Each of the 15 crystals of space group Cm in the table was calculated with MACE-MPA-0 in MACE, and the rows give the resulting density, Poisson's ratio, shear modulus and Debye temperature.

```
crystal        density (g/cm³)  Poisson's ratio  shear modulus (GPa)  elastic Debye temperature (K)
Zn2CdTe2S                5.191            0.309                 19.5                            212
Zn2CdTe2Se               5.373            0.315                 18.5                            199
HfIn2GeO7                6.120            0.339                 40.0                            350
SiGeSN2                  3.567            0.242                 52.6                            515
CoNiPdRuSi8              5.282            0.415                 28.9                            324
GaCd2CuTe4               5.532            0.329                 14.6                            170
Ta3WSi4Ge4              10.293            0.231                115.1                            445
AlGa4Sb2As3              4.962            0.279                 28.5                            268
Na3Cu5O4                 4.336            0.402                 12.3                            234
YSc2In3N6                6.544            0.259                 91.3                            528
Cs2Y2Hg2Se3S3            5.150            0.278                 12.3                            162
Al5SbAs4                 3.782            0.312                 32.0                            334
Zr3Hf4TiO4               9.901            0.327                 67.2                            350
Lu2SiGeO7                6.426            0.318                 61.3                            435
Nb4AsP3                  7.002            0.280                104.5                            509
```

As a rule, where the density is higher, the shear modulus is higher too. The tendency does not hold for GaCd2CuTe4 compared with SiGeSN2. With 5.532 g/cm³ its density is higher than the 3.567 g/cm³ of SiGeSN2, while its shear modulus of 14.6 GPa is lower than 52.6 GPa. The highest density in this set belongs to Ta3WSi4Ge4 (10.293 g/cm³) and the lowest to SiGeSN2 (3.567 g/cm³).